Calculations with PBEsol, run in the unnamed plane-wave code, supply the gap between filled and empty levels, change in volume per atom and distance to the site's neighbours of the 11 vanadium-doped crystals in the table.

```
crystal	crystal structure	defect	gap between filled and empty levels (eV)	change in volume (%)	mean distance to neighbours (Å)
CdTe	P3_121	V-doped, cell of 24 atoms	0.058	-4.86	2.81
LiNbO3	R3c	V-doped, cell of 40 atoms	2.941	-1.18	1.93
ZrO2	P2_1/c	V-doped, cell of 24 atoms	0.343	-1.39	2.11
ZnAg2SnS4	I-42m	V-doped, cell of 32 atoms	0.000	-2.14	2.22
Ge2SnO6	C2/c	V-doped, cell of 36 atoms	0.182	-1.02	1.95
SiSn6O8	F-43m	V-doped, cell of 60 atoms	0.000	1.50	1.73
WSi2	P6_222	V-doped, cell of 27 atoms	0.000	-0.70	2.58
Si2SnO6	C2	V-doped, cell of 36 atoms	0.082	-0.10	1.78
MoO3	P2_1/c	V-doped, cell of 32 atoms	0.000	-0.70	1.91
ZrTiO4	P2/c	V-doped, cell of 36 atoms	0.384	-1.91	1.96
BaSrTi2O6	R3m	V-doped, cell of 40 atoms	0.000	-1.25	1.93
```

At the top of the range in distance to the site's neighbours stands V-doped CdTe with 2.81 Å. At the bottom stands V-doped SiSn6O8 with 1.73 Å. The table shows a tendency for the change in volume per atom to decrease as the distance to the site's neighbours increases. One exception involves V-doped WSi2 and V-doped BaSrTi2O6. Although V-doped WSi2 has the larger distance to the site's neighbours, with 2.58 Å against 1.93 Å, its change in volume per atom of −0.70 % is larger than that of V-doped BaSrTi2O6, −1.25 %. A mean distance to the site's neighbours of 1.91 Å characterizes the 8 crystals that contain oxygen, while the remaining crystals average 2.54 Å.